Crystals of the WC type: density of states near the Fermi level and Fermi velocity

Each row is one of 12 crystals of the WC type. The columns give the density of states near the Fermi level and Fermi velocity. These are calculated values (WC, FLEUR). The crystal structures were relaxed beforehand with another method, PBEsol.

| crystal | DOS within 0.2 eV of the Fermi level (states/eV per atom) | mean Fermi velocity (×10⁵ m/s) |
|---|---|---|
| SiSb | 0.5 | 12.789 |
| ZnAg | 0.3 | 11.594 |
| GaP | 0.4 | 10.570 |
| WP | 0.4 | 6.866 |
| MoN | 0.5 | 6.441 |
| MoC | 0.2 | 5.769 |
| MoGe | 0.4 | 4.203 |
| TiRu | 1.0 | 3.810 |
| CoPt | 1.0 | 3.808 |
| VAl | 0.7 | 3.609 |
| TiCu | 1.1 | 2.898 |
| TiNi | 1.4 | 2.188 |

Crystals with a higher density of states near the Fermi level tend to have a lower Fermi velocity. Compare SiSb (density of states near the Fermi level 0.5 states/eV per atom, Fermi velocity 12.789 ×10⁵ m/s) with MoC (density of states near the Fermi level 0.2 states/eV per atom, Fermi velocity 5.769 ×10⁵ m/s). SiSb has the higher density of states near the Fermi level, yet the higher Fermi velocity.